For 10 crystals of three elements, the table reports the minimum direct gaps as calculated with SCAN in VASP 6.6.1. The calculations use crystal structures relaxed beforehand with another method, rev-vdW-DF2. The formula gives the mean atomic mass directly. It is not an outcome of the calculations.

```
crystal   structure  minimum direct gap (eV)  mean atomic mass (u)
Sb2Te2Se        R3m                    0.253                 115.5
GeSnSe2      Cmc2_1                    0.354                  87.3
Mg2PCl          R3m                    0.648                  28.8
W2Se3S        P-6m2                    0.699                 106.1
W2Se3S         P3m1                    0.978                 106.1
GeSnSe2      Pmc2_1                    1.099                  87.3
Ge2SeS       Pmc2_1                    1.269                  64.1
CdSn3O4        P4mm                    1.405                  66.6
AlBN2          Pmma                    3.079                  16.5
AlB2N3         R-3c                    3.355                  15.1
```

As a rule, the mean atomic mass is lower where the minimum direct gap is larger, with some exceptions. Compared with Mg2PCl, GeSnSe2 (Pmc2_1) has a larger minimum direct gap (1.099 eV against 0.648 eV) and still a mean atomic mass that is higher (87.3 u against 28.8 u). No crystal here exceeds AlB2N3 in minimum direct gap (3.355 eV), and none falls below Sb2Te2Se (0.253 eV).